# Calculated shortest interatomic distances for crystals with the fluorite structure

Using the unnamed code with PBE, we calculated the shortest interatomic distances for 12 crystals with the fluorite structure. The table shows what came out. The mean atomic mass in the table is not a result of the calculations. It follows directly from the formula.

| crystal | mean atomic mass (u) | shortest distance (Å) |
|---|---|---|
| HfO2 | 70.2 | 2.21 |
| CeO2 | 57.4 | 2.37 |
| CaF2 | 26.0 | 2.39 |
| SrF2 | 41.9 | 2.54 |
| HfSi2 | 78.2 | 2.71 |
| TaGe2 | 108.7 | 2.72 |
| PdCl2 | 59.1 | 2.74 |
| HfGe2 | 107.9 | 2.79 |
| YbSi2 | 76.4 | 2.80 |
| BeBr2 | 56.3 | 2.81 |
| ZrSe2 | 83.1 | 2.86 |
| SrCl2 | 52.8 | 3.05 |

For these crystals, the mean atomic mass and the shortest interatomic distance seem to vary independently of each other. The shortest interatomic distance spans from 2.21 Å for HfO2 to 3.05 Å for SrCl2.